Each row gives one of 9 films that contain boron. The columns hold the density of states near the Fermi level and work function, as calculated with WC in SIESTA. Before these calculations, each structure had been relaxed with PBEsol.

```
crystal,crystal structure,film,DOS within 0.2 eV of the Fermi level (states/eV per atom),work function (eV)
Sc2Zr3B10(11-20),–,"8 Å, Sc at the surface",0.4,3.494
LaNi2B2C(100),I4/mmm,7.5 Å,0.4,3.648
ZrB2(11-20),–,"8 Å, Zr at the surface",0.4,3.766
AlB3N4(10-10),–,"9 Å, Al at the surface",0.1,3.919
Zr3Hf2B10(11-20),–,"8 Å, Hf at the surface",0.4,4.119
AlMoB(001),Cmcm,10.8 Å,0.4,4.144
Fe2MoB4(001),Immm,12.5 Å,0.5,4.311
Zr3Ti2B10(11-20),–,"8 Å, Ti at the surface",0.5,4.448
CoNi3B2(110),Fmm2,3.6 Å,0.9,4.499
```

Where the work function is larger, the density of states near the Fermi level is mostly higher too. AlB3N4(10-10) and Sc2Zr3B10(11-20) do not fit the tendency. The work function is 3.919 eV for AlB3N4(10-10) and 3.494 eV for Sc2Zr3B10(11-20). The density of states near the Fermi level is 0.1 states/eV per atom for AlB3N4(10-10) and 0.4 states/eV per atom for Sc2Zr3B10(11-20), so the density of states near the Fermi level of AlB3N4(10-10) is lower. The largest work function here is 4.499 eV, for CoNi3B2(110). The smallest is 3.494 eV, for Sc2Zr3B10(11-20).